## Computed density of states near the Fermi level, surface energy and work function for films that contain niobium

Listed below are the density of states near the Fermi level, surface energy and work function of 11 films that contain niobium. All values are calculated, with PBE as the method and VASP as the program.

| crystal | crystal structure | film | DOS within 0.2 eV of the Fermi level (states/eV per atom) | surface energy (J/m²) | work function (eV) |
|---|---|---|---|---|---|
| HfNbO4(010) | Pmmn | 5.4 Å | 0.340 | 1.212 | 3.301 |
| Ti2NbN3(001) | I4/mmm | 6.5 Å | 0.358 | 1.318 | 3.075 |
| Zr2TiNbN4(010) | C2/m | 7.9 Å | 0.537 | 2.477 | 3.042 |
| Nb2CN(010) | C2/m | 4.7 Å | 0.598 | 2.649 | 3.963 |
| HfNbAlC(10-10) | P-3m1 | 8.3 Å | 0.622 | 2.535 | 3.975 |
| ZrTiNb2N4(010) | C2/m | 4.7 Å | 0.666 | 2.485 | 3.562 |
| Nb2CS(010) | Imm2 | 7.9 Å | 0.670 | 2.262 | 4.405 |
| ZrNbZn2(010) | Amm2 | 4.7 Å | 0.809 | 1.470 | 3.519 |
| TaNb2(001) | Fmmm | 7.0 Å | 1.218 | 2.040 | 4.597 |
| Nb3W(110) | Fm-3m | 4.6 Å | 1.409 | 2.367 | 4.422 |
| Ti2Nb5(110) | C2/m | 9.0 Å | 1.500 | 2.130 | 4.134 |

A larger work function is, for the most part, accompanied by a higher density of states near the Fermi level. One departure from the trend concerns HfNbAlC(10-10) and ZrNbZn2(010). With a work function of 3.975 eV, HfNbAlC(10-10) lies above ZrNbZn2(010) at 3.519 eV, but its density of states near the Fermi level, 0.622 states/eV per atom, is lower than that of ZrNbZn2(010), 0.809 states/eV per atom. A similar departure is observed when HfNbO4(010) is compared with Zr2TiNbN4(010). The work function is larger for HfNbO4(010) (3.301 eV) than for Zr2TiNbN4(010) (3.042 eV), whereas the density of states near the Fermi level of HfNbO4(010) (0.340 states/eV per atom) is lower than that of Zr2TiNbN4(010) (0.537 states/eV per atom). The values of density of states near the Fermi level are bounded by those of Ti2Nb5(110) and HfNbO4(010), at 1.500 states/eV per atom and 0.340 states/eV per atom respectively. The 4 crystals that contain nitrogen have a mean density of states near the Fermi level of 0.540 states/eV per atom, compared with 0.938 states/eV per atom for the others.